For 11 point defects in crystals that contain zinc, the maximum gap near the Fermi level and maximum atomic spin moment given here were calculated with PBE+D3(BJ), using CP2K. The calculations start from structures that had already been relaxed at the PBE level.

```
crystal	crystal structure	defect	max. gap near the Fermi level (eV)	max. spin moment of an atom (μB)
MgZnCdO3	Imm2	Cu-doped, cell of 30 atoms	0.499	0.71
ZnSiO3	R32	Sb-doped, cell of 40 atoms	1.351	0.48
ZnO	wurtzite	N-doped, cell of 36 atoms	0.542	0.43
K4ZnAs2	R-3m	As-on-Zn antisite, cell of 28 atoms	0.451	0.39
Zn2Al3InO8	Cm	Au-doped, cell of 28 atoms	1.204	0.39
Mg5Zn2O7	C2/m	Zn vacancy, cell of 27 atoms	3.090	0.34
Mg3Zn2O5	R-3m	Zn vacancy, cell of 39 atoms	2.660	0.24
ZnIn4CdO8	F-43m	Zn-on-In antisite, cell of 28 atoms	0.655	0.16
ZnIn2O4	spinel	Zn-on-In antisite, cell of 28 atoms	0.834	0.14
ZnGeO3	R-3	12.5% Ga	1.991	0.09
ZnCd5Se5S	P3m1	Zn-on-Se antisite (site 2 of 5), cell of 36 atoms	0.518	0.00
```

The values of the maximum atomic spin moment and of the maximum gap near the Fermi level appear largely unrelated in the present selection. For the subset of 3 crystals that contain magnesium, the average maximum gap near the Fermi level amounts to 2.083 eV, whereas the other crystals give an average of 0.943 eV. The maximum gap near the Fermi level ranges from 0.451 eV for the As-on-Zn antisite in K4ZnAs2 to 3.090 eV for the Zn vacancy in Mg5Zn2O7.